# Table of density, volume per atom and density of states near the Fermi level for crystals of space group Cmcm that contain nickel

The calculations used PBEsol as implemented in VASP. They were carried out for 17 crystals of space group Cmcm that contain nickel. The table gives the resulting density, volume per atom and density of states near the Fermi level. Unlike the other columns, the mean atomic mass is fixed by the formula.

```
crystal  density (g/cm³)  mean atomic mass (u)  volume per atom (Å³)  DOS within 0.2 eV of the Fermi level (states/eV per atom)
NiB                7.356                 34.75                   7.8                                                        0.3
Fe2Ni              8.657                 56.79                  10.9                                                        0.9
Fe2CoNi            8.710                 57.33                  10.9                                                        0.9
NiCu2              9.366                 61.93                  11.0                                                        0.5
NiP                6.305                 44.83                  11.8                                                        0.4
Ni2W              13.900                100.41                  12.0                                                        0.4
AlNi               5.813                 42.84                  12.2                                                        0.4
AlNiRu             8.245                 62.25                  12.5                                                        0.9
Al2Ni              4.753                 37.55                  13.1                                                        0.4
SrNiO2             5.414                 44.58                  13.7                                                        0.4
Ni2AuSn           12.618                108.27                  14.2                                                        0.5
HfNi              12.598                118.59                  15.6                                                        0.6
ZrNi               7.704                 74.96                  16.2                                                        0.7
YAl2Ni             4.821                 50.39                  17.4                                                        0.5
LaNiSi2            6.019                 63.44                  17.5                                                        0.4
NdAl2Ni            5.844                 64.22                  18.2                                                        2.2
LaNi               7.574                 98.80                  21.7                                                        0.8
```

Where the mean atomic mass is higher, the density is mostly higher too. Compare YAl2Ni with NiB. YAl2Ni has the higher mean atomic mass of the two, 50.39 u against 34.75 u. Its density is still lower, 4.821 g/cm³ against 7.356 g/cm³. This pair is an exception. The heavier atoms of YAl2Ni would raise its density. Their larger volume lowers it more. The volumes per atom are 17.4 Å³ for YAl2Ni and 7.8 Å³ for NiB. This accounts for YAl2Ni being the less dense crystal.